The table below gives bulk modulus and mean nearest-neighbour distance for 7 crystals that contain indium, calculated with PET-OMat-S using UPET.

```
crystal             bulk modulus (GPa)  mean nearest-neighbour distance (Å)
InAs (Pmmn)                       59.1                                 2.90
In5BiSb4 (Cm)                     33.5                                 2.88
Ga2InBi3 (I-4m2)                  33.4                                 2.84
In3SbP2 (Pmm2)                    48.1                                 2.64
Al3In3Co2Ag2 (Pm)                 84.6                                 2.53
Al2Ga7InAs10 (Pm)                 59.3                                 2.49
Al5Ga2InN8 (P-42m)               175.1                                 1.93
```

InAs has the largest mean nearest-neighbour distance in the table, at 2.90 Å. The smallest mean nearest-neighbour distance belongs to Al5Ga2InN8, at 1.93 Å. Across the table, a higher bulk modulus tends to go with a smaller mean nearest-neighbour distance. Compare InAs with Ga2InBi3. Although InAs has the higher bulk modulus (59.1 GPa, against 33.4 GPa), its mean nearest-neighbour distance of 2.90 Å is larger than the 2.84 Å of Ga2InBi3.

Some of the crystals listed exist only on paper. Calculations like these do not show which of them can be made.